Formation energy, mean nearest-neighbour distance and density of states near the Fermi level in crystals that contain zirconium

Listed are 9 crystals that contain zirconium with their formation energy, mean nearest-neighbour distance and density of states near the Fermi level, as calculated with r2SCAN in GPAW 26.7.0.

| crystal | structure | formation energy (eV/atom) | mean nearest-neighbour distance (Å) | DOS within 0.2 eV of the Fermi level (states/eV per atom) |
|---|---|---|---|---|
| ZrAg | R-3m | 0.1220 | 2.9987 | 0.99 |
| ZrZn3 | I4/mmm | -0.2459 | 2.7528 | 0.34 |
| ZrTiMo2Si4 | Pmm2 | -0.3056 | 2.5742 | 0.53 |
| ZrTi2TaSi4 | Pmmm | -0.4416 | 2.6204 | 0.51 |
| ZrTi2MoSi4 | C2/m | -0.5511 | 2.5191 | 0.50 |
| ZrVC2 | C2/m | -0.6643 | 2.1768 | 0.43 |
| ZrHfRu4Si4 | P4/mmm | -0.7955 | 2.4898 | 0.36 |
| ZrHfSiN3 | P3m1 | -1.1023 | 2.0839 | 0.33 |
| K2ZrMoO6 | P4/mmm | -2.5616 | 2.1307 | 0.10 |

The mean nearest-neighbour distance broadly follows the formation energy: crystals whose formation energy is higher mostly have a larger mean nearest-neighbour distance. ZrTiMo2Si4 departs from this: its formation energy is higher than that of ZrTi2TaSi4 (-0.3056 eV/atom against -0.4416 eV/atom), yet its mean nearest-neighbour distance is smaller (2.5742 Å against 2.6204 Å). The mean nearest-neighbour distance ranges from 2.0839 Å for ZrHfSiN3 to 2.9987 Å for ZrAg.